### Table of calculated band gap, electron affinity and ionisation energy for films that contain oxygen

Listed below are 9 films that contain oxygen together with their band gap, electron affinity and ionisation energy. Each value is the result of an LDA calculation performed in SIESTA. The crystal structures used in these calculations had previously been relaxed with r2SCAN.

| crystal | crystal structure | film | band gap (eV) | electron affinity (eV) | ionisation energy (eV) |
|---|---|---|---|---|---|
| Ba2Sr2P2O(100) | I4/mmm | 9.6 Å | 1.169 | 0.6 | 1.73 |
| Sr2Ca2BiSbO(100) | I4mm | 9.5 Å | 0.472 | 1.9 | 2.41 |
| KNa2AsO4(100) | I-42m | 5.7 Å | 3.326 | 2.6 | 5.90 |
| ZrO2(101) | P4_2/nmc | 11.8 Å | 3.490 | 3.4 | 6.92 |
| CaLi2SiO4(100) | I-42m | 7.6 Å | 3.547 | 3.6 | 7.11 |
| Al2O3(11-20) | R3m | 4.5 Å | 2.838 | 3.9 | 6.73 |
| ZrTiO4(110) | C2/m | 7.4 Å | 3.198 | 4.1 | 7.31 |
| ScInCu2O4(11-20) | P-3m1 | 6.5 Å | 0.698 | 4.2 | 4.94 |
| Ga2O3(100) | C2/m | 6.0 Å | 2.103 | 5.2 | 7.33 |

In general, the electron affinity is larger where the ionisation energy is higher, with some exceptions. The tendency does not hold for ZrO2(101) and ScInCu2O4(11-20): with 6.92 eV the ionisation energy of ZrO2(101) is higher than the 4.94 eV of ScInCu2O4(11-20), while the electron affinity of ZrO2(101), 3.4 eV, is smaller than that of ScInCu2O4(11-20), 4.2 eV. Of the crystals in the table, Ga2O3(100) has the largest electron affinity at 5.2 eV, and Ba2Sr2P2O(100) the smallest at 0.6 eV.